Crystals that contain sodium: transverse speed of sound, Poisson's ratio and elastic constant C13

For each of 14 crystals that contain sodium the table gives transverse speed of sound, Poisson's ratio and elastic constant C13 from PBEsol calculations run in VASP 6.6.1.

| crystal | structure | transverse speed of sound (km/s) | Poisson's ratio | C13 (GPa) |
|---|---|---|---|---|
| NaScO2 | R-3m | 4.59 | 0.2229 | 40 |
| NaScSe2 | R-3m | 2.67 | 0.2381 | 26 |
| NaCrS2 | P-3m1 | 3.41 | 0.2545 | 33 |
| Na2TaNbO6 | P4/mmm | 4.47 | 0.2640 | 73 |
| KNaTe | P4/nmm | 1.79 | 0.2685 | 13 |
| NaRhO2 | R-3m | 3.40 | 0.2699 | 75 |
| NaPbO2 | P4/mmm | 2.66 | 0.2703 | 42 |
| NaScF4 | R-3m | 3.21 | 0.2825 | 36 |
| NaCdP | P6_3mc | 2.10 | 0.2867 | 6 |
| NaAlSi | P4/nmm | 3.12 | 0.2927 | 20 |
| KNa2AsO4 | I-42m | 2.60 | 0.2958 | 34 |
| Na2Tl | P6/mmm | 1.19 | 0.3102 | 4 |
| NaAgCl2 | P4/mmm | 1.80 | 0.3560 | 27 |
| Na2Pt | P6_3/mmc | 1.28 | 0.3575 | 13 |

Na2Pt has the highest Poisson's ratio in the table (0.3575), and NaScO2 has the lowest Poisson's ratio (0.2229). On the whole, the Poisson's ratio is lower for crystals whose transverse speed of sound is higher.

An exception: NaAlSi has a higher transverse speed of sound than KNaTe (3.12 km/s against 1.79 km/s), yet its Poisson's ratio is higher (0.2927 against 0.2685). The 3 crystals that contain scandium have a mean Poisson's ratio of 0.2478, the others one of 0.2933. KNaTe and NaAgCl2 have nearly the same transverse speed of sound (1.79 km/s and 1.80 km/s) but clearly different Poisson's ratios (0.2685 and 0.3560).